## Table of energy of the first bright exciton and refractive index at 589 nm with excitons for crystals of four elements

Listed below are 6 crystals of four elements with their energy of the first bright exciton and refractive index at 589 nm with excitons, as obtained from G0W0+BSE calculations in VASP 6.6.1. Lattice parameters and atomic positions come from an earlier relaxation with HSE06+D3.

```
crystal    structure  first bright exciton (eV)  refractive index at 589 nm, with excitons
RuC3Br2O3       C2/m                        3.8                                       1.83
TeH4CN2         Pnma                        3.9                                       1.90
H4SeCN2       Pmc2_1                        4.9                                       1.80
H4CSN2        Pmc2_1                        5.4                                       1.76
H4CN2O          Pnma                        6.6                                       1.61
H4CN2O       P-42_1m                        7.0                                       1.60
```

Crystals with a higher refractive index at 589 nm with excitons tend to have a lower energy of the first bright exciton. The tendency does not hold in every case. Compare TeH4CN2 and RuC3Br2O3: the former has the higher refractive index at 589 nm with excitons (1.90 against 1.83), but its energy of the first bright exciton is higher (3.9 eV against 3.8 eV). Among the 3 crystals that contain oxygen, the refractive index at 589 nm with excitons averages 1.68. The other crystals average 1.82. The refractive index at 589 nm with excitons is highest for TeH4CN2 (1.90) and lowest for H4CN2O (P-42_1m) (1.60). Not all of the crystals listed are necessarily obtainable, and calculations of this kind cannot decide this. Some exist only on paper.